# Calculated substitution energy and distance to the site's neighbours of chlorine-doped crystals

Table 1 lists the substitution energy and distance to the site's neighbours of 11 chlorine-doped crystals, calculated at the PET-OMAD-S level with UPET.

```json
[
  {"crystal": "InSbTe3", "crystal structure": "–", "defect": "Cl-doped, sheet, cell of 20 atoms", "substitution energy (eV)": -0.960, "mean distance to neighbours (Å)": 3.138},
  {"crystal": "HfSeS", "crystal structure": "–", "defect": "Cl-doped, sheet, cell of 27 atoms", "substitution energy (eV)": -0.781, "mean distance to neighbours (Å)": 2.658},
  {"crystal": "PbTe", "crystal structure": "NiAs type", "defect": "Cl-doped, cell of 32 atoms", "substitution energy (eV)": -0.766, "mean distance to neighbours (Å)": 3.267},
  {"crystal": "Ta3NbS8", "crystal structure": "–", "defect": "Cl-doped, sheet, cell of 36 atoms", "substitution energy (eV)": -0.735, "mean distance to neighbours (Å)": 2.531},
  {"crystal": "TaNbW2S8", "crystal structure": "–", "defect": "Cl-doped, sheet, cell of 36 atoms", "substitution energy (eV)": -0.474, "mean distance to neighbours (Å)": 2.478},
  {"crystal": "Sn4Pb2Se3S3", "crystal structure": "Pm", "defect": "Cl-doped, cell of 24 atoms", "substitution energy (eV)": -0.371, "mean distance to neighbours (Å)": 3.065},
  {"crystal": "Zr3TiC4", "crystal structure": "Pm-3m", "defect": "Cl-doped, cell of 32 atoms", "substitution energy (eV)": -0.276, "mean distance to neighbours (Å)": 2.460},
  {"crystal": "Ge4Te2SeS", "crystal structure": "Pm", "defect": "Cl-doped, cell of 32 atoms", "substitution energy (eV)": 0.057, "mean distance to neighbours (Å)": 3.016},
  {"crystal": "Ni3Se4", "crystal structure": "C2/m", "defect": "Cl-doped, cell of 28 atoms", "substitution energy (eV)": 0.087, "mean distance to neighbours (Å)": 2.455},
  {"crystal": "Rh3Pb2S2", "crystal structure": "R-3m", "defect": "Cl-doped, cell of 28 atoms", "substitution energy (eV)": 0.446, "mean distance to neighbours (Å)": 2.436},
  {"crystal": "CuS2", "crystal structure": "Pa-3", "defect": "Cl-doped, cell of 24 atoms", "substitution energy (eV)": 0.507, "mean distance to neighbours (Å)": 2.119}
]
```

The distance to the site's neighbours ranges from 2.119 Å for Cl-doped CuS2 to 3.267 Å for Cl-doped PbTe. Across the table, substitution energy and distance to the site's neighbours broadly move in opposite directions. For Cl-doped Ge4Te2SeS and Cl-doped TaNbW2S8, the trend does not hold: the substitution energy is 0.057 eV for Cl-doped Ge4Te2SeS and −0.474 eV for Cl-doped TaNbW2S8, whereas the distance to the site's neighbours is 3.016 Å and 2.478 Å, respectively, so the distance to the site's neighbours of Cl-doped Ge4Te2SeS is larger.